Electron affinity and surface energy of films that contain nitrogen

We calculate the electron affinity and surface energy of 6 films that contain nitrogen with PBE+D3(BJ) in SIESTA and collect the values in the table below.

| crystal | crystal structure | film | electron affinity (eV) | surface energy (J/m²) |
|---|---|---|---|---|
| Si3N4(0001) | P6_3/m | 4.4 Å | 4.68 | 3.283 |
| CaGeN2(110) | I-42d | 3.8 Å | 2.64 | 1.628 |
| MgSnN2(11-20) | R3m | 3.4 Å | 4.15 | 1.441 |
| LuCuIN(11-20) | P3m1 | 5.6 Å | 2.56 | 1.057 |
| Sn3N4(0001) | P6_3/m | 3.4 Å | 4.81 | 0.992 |
| Al2PN(11-20) | R3m | 6.9 Å | 3.70 | 0.890 |

Knowing the electron affinity tells us little about the surface energy here. The electron affinity peaks at 4.81 eV for Sn3N4(0001) and bottoms out at 2.56 eV for LuCuIN(11-20).